The table lists density of states near the Fermi level and surface energy for 17 films with (10-10) faces, calculated with PBEsol in SIESTA.

<table>
<tr><th>crystal</th><th>crystal structure</th><th>film</th><th>DOS within 0.2 eV of the Fermi level (states/eV per atom)</th><th>surface energy (J/m²)</th></tr>
<tr><td>NiTe2(10-10)</td><td>CdI2 type</td><td>16.6 Å</td><td>0.57</td><td>0.715</td></tr>
<tr><td>Re(10-10)</td><td>P6_3/mmc</td><td>9.6 Å</td><td>0.88</td><td>3.571</td></tr>
<tr><td>Nb2AlC(10-10)</td><td>P6_3/mmc</td><td>8.0 Å</td><td>0.63</td><td>3.167</td></tr>
<tr><td>MgAl(10-10)</td><td>R-3m</td><td>5.3 Å</td><td>0.44</td><td>0.915</td></tr>
<tr><td>Al2Ru(10-10)</td><td>CdI2 type</td><td>19.8 Å</td><td>0.59</td><td>1.927</td></tr>
<tr><td>MnNiTe2(10-10)</td><td>P-3m1</td><td>6.9 Å</td><td>0.61</td><td>0.638</td></tr>
<tr><td>Ru(10-10)</td><td>hcp</td><td>4.7 Å</td><td>1.36</td><td>3.396</td></tr>
<tr><td>TiMoN2(10-10)</td><td>P-3m1</td><td>4.9 Å</td><td>0.52</td><td>2.266</td></tr>
<tr><td>Ti2InN3(10-10)</td><td>P-3m1</td><td>10.6 Å</td><td>0.29</td><td>1.692</td></tr>
<tr><td>MoN(10-10)</td><td>P6_3/mmc</td><td>12.3 Å</td><td>0.52</td><td>2.433</td></tr>
<tr><td>Ti3CN2(10-10)</td><td>P-3m1</td><td>10.4 Å</td><td>0.39</td><td>3.506</td></tr>
<tr><td>CoSn(10-10)</td><td>P6/mmm</td><td>15.1 Å</td><td>0.83</td><td>1.799</td></tr>
<tr><td>NbN(10-10)</td><td>NiAs type</td><td>10.2 Å</td><td>0.51</td><td>2.744</td></tr>
<tr><td>NbC(10-10)</td><td>NiAs type</td><td>10.7 Å</td><td>0.49</td><td>2.958</td></tr>
<tr><td>ZrReSi(10-10)</td><td>P-62m</td><td>12.0 Å</td><td>0.54</td><td>3.117</td></tr>
<tr><td>CuSe(10-10)</td><td>NiAs type</td><td>6.7 Å</td><td>0.64</td><td>0.661</td></tr>
<tr><td>TiWN2(10-10)</td><td>P-3m1</td><td>7.4 Å</td><td>0.52</td><td>2.592</td></tr>
</table>

No clear link between density of states near the Fermi level and surface energy appears in these data.